For 6 tellurium-doped crystals, change in volume per atom and distance to the site's neighbours were calculated with rev-vdW-DF2, using Quantum ESPRESSO 7.5. The results are tabulated below.

```
crystal,crystal structure,defect,change in volume (%),mean distance to neighbours (Å)
HgS,P3_221,"Te-doped, cell of 24 atoms",3.05,2.68
NbW3Se6S2,P3m1,"Te-doped, cell of 36 atoms",1.14,2.72
CrWSe4,P-6m2,"Te-doped, cell of 24 atoms",1.70,2.72
TaWSe4,P-6m2,"Te-doped, cell of 24 atoms",1.74,2.78
TaMoS4,P-6m2,"Te-doped, cell of 24 atoms",3.48,2.79
InBr,Cmcm,"Te-doped, cell of 24 atoms",-2.54,3.13
```

Change in volume per atom is largest for Te-doped TaMoS4, at 3.48 %, and smallest for Te-doped InBr, at -2.54 %. Sorting by change in volume per atom gives no recognisable pattern in distance to the site's neighbours. Mean change in volume per atom: 2.56 % for the 3 crystals that contain sulfur, 0.30 % for the rest.